For 11 crystals that contain rhodium, the formation energy, density, mean nearest-neighbour distance and density of states near the Fermi level below were calculated with HSE06 using the unnamed plane-wave code.

```
crystal        structure  formation energy (eV/atom)  density (g/cm³)  mean nearest-neighbour distance (Å)  DOS within 0.2 eV of the Fermi level (states/eV per atom)
RhIrMo6             Pm-3                        0.00           12.031                                 2.53                                                        0.8
Al3NiRh2          P4/mmm                       −1.13            7.549                                 2.53                                                        0.3
TiRh7              Fm-3m                       −0.40           11.723                                 2.68                                                        0.8
Al2RhIr          Heusler                       −1.26           10.975                                 2.58                                                        0.2
RhIrW6              Pm-3                        0.06           18.899                                 2.55                                                        0.8
PtRhSi      half-Heusler                       −1.00           12.345                                 2.42                                                        0.3
Ta3Rh              Pm-3n                       −0.44           15.880                                 2.64                                                        0.3
VRh3          Cu3Au type                       −0.50           11.307                                 2.65                                                        0.4
Al4Co2RhRu        I4/mmm                       −0.81            7.338                                 2.50                                                        0.2
Al3Rh5              Cmmm                       −0.96            9.246                                 2.55                                                        0.3
Ni2Rh7             P-31m                       −0.06           11.609                                 2.62                                                        0.7
```

Density of states near the Fermi level and formation energy tend to rise together: a higher density of states near the Fermi level mostly means a higher formation energy. Al3NiRh2 and Al4Co2RhRu run against the tendency. Al3NiRh2 has the higher density of states near the Fermi level, 0.3 states/eV per atom against 0.2 states/eV per atom, yet the lower formation energy, −1.13 eV/atom against −0.81 eV/atom. Crystals that contain aluminium (4 in the table) average −1.04 eV/atom in formation energy, the remaining ones −0.33 eV/atom.